This table covers 12 crystals that contain oxygen. Their band gaps were calculated in GPAW at the HSE06@PBE level. The structures had been relaxed beforehand with PBE. The mean atomic mass column is taken from the formulas rather than computed.

| crystal | structure | band gap (eV) | mean atomic mass (u) |
|---|---|---|---|
| SrMgTaAlO6 | F-43m | 3.49 | 41.59 |
| Li2CO3 | P6_3/m | 7.09 | 12.31 |
| AgReO4 | I4_1/a | 4.29 | 59.68 |
| BaSr2MgSn2O8 | P-3m1 | 3.81 | 50.16 |
| NbNO | C2/m | 2.84 | 40.97 |
| WSiO4 | I-4m2 | 2.30 | 45.99 |
| InHO | Fddd | 3.00 | 43.94 |
| Na2CO3 | P6_3/mmc | 4.95 | 17.66 |
| MgSiO3 | Pnma | 7.45 | 20.08 |
| Ba2YTaO6 | Fm-3m | 5.17 | 64.05 |
| ZrGe2SnO6 | P4/mmm | 2.89 | 45.12 |
| K2TaSbO6 | Fm-3m | 4.11 | 47.69 |

The largest band gap in the table belongs to MgSiO3 (7.45 eV), the smallest to WSiO4 (2.30 eV). Here the mean atomic mass does not follow the band gap in any obvious way.